This entry gives the calculated band gap and formation energy for 10 crystals that contain strontium, obtained with PBE in the unnamed plane-wave code. The mean atomic mass does not come from the calculations. It follows from the formula.

```
crystal               band gap (eV)  mean atomic mass (u)  formation energy (eV/atom)
SrAg2Hg (Cmcm)                 0.00                 126.0                       -0.30
Sr4Bi2PN (Amm2)                0.00                 101.7                       -0.69
Ba3Sr3GaBiO2 (P-4m2)           0.00                  98.6                       -1.36
Sr6GaBiO2 (P4/mmm)             0.00                  83.6                       -1.41
SrZr3Pb2O9 (P4/mmm)            2.66                  61.3                       -2.70
NaSr2Ta3O10 (P4/mmm)           2.19                  56.3                       -2.85
BaSr2Zr2SnO9 (Cmmm)            3.69                  50.5                       -2.90
Sr2TiSnO6 (I4/m)               2.87                  43.8                       -2.66
SrCo3O4 (Pm-3m)                0.00                  41.1                       -0.75
Sr3Mg3N4 (P2/m)                0.00                  39.2                       -0.53
```

The table places SrAg2Hg at the top in formation energy with -0.30 eV/atom and BaSr2Zr2SnO9 at the bottom with -2.90 eV/atom. The table shows a tendency for the band gap to be smaller when the formation energy is higher. One exception involves Sr2TiSnO6 and NaSr2Ta3O10. The formation energy of Sr2TiSnO6 (-2.66 eV/atom) exceeds that of NaSr2Ta3O10 (-2.85 eV/atom), while its band gap (2.87 eV) is larger than that of NaSr2Ta3O10 (2.19 eV).